### The density and volume per atom of crystals of three elements

The table below lists the density and volume per atom of 12 crystals of three elements, as calculated with PBE in the unnamed code.

| crystal | structure | density (g/cm³) | volume per atom (Å³) |
|---|---|---|---|
| Al4Co3Ru | Im-3m | 6.6 | 12.2 |
| Hf3AlN4 | Pm-3m | 11.3 | 11.4 |
| KBe2Br | Cmmm | 1.7 | 33.3 |
| TaH3Br | Pm-3m | 8.0 | 11.0 |
| Hf3Si2F | P6/mmm | 6.4 | 26.5 |
| Al3S4I | Pm | 2.7 | 26.1 |
| In3Sb2As | Cmm2 | 6.3 | 29.0 |
| K2ZrO2 | P6/mmm | 2.8 | 24.1 |
| Ti3TaGe8 | C222 | 7.7 | 16.2 |
| YNbTl | P4/mmm | 6.5 | 32.9 |
| CaHfS2 | P4/mmm | 3.5 | 34.0 |
| GaInO | P4/mmm | 4.7 | 23.4 |

The density and the volume per atom generally moved in opposite directions: a higher density mostly went with a smaller volume per atom. This tendency did not hold for YNbTl and K2ZrO2. Although YNbTl had the higher density (6.5 g/cm³ against 2.8 g/cm³), its volume per atom of 32.9 Å³ was larger than the 24.1 Å³ of K2ZrO2. Although each atom of YNbTl took up more volume, YNbTl was denser than K2ZrO2. This was because its average atomic mass, 129 u, was higher than that of K2ZrO2, 40 u.

As is usual for PBE, the volumes were expected to be slightly too large and the densities therefore slightly too low.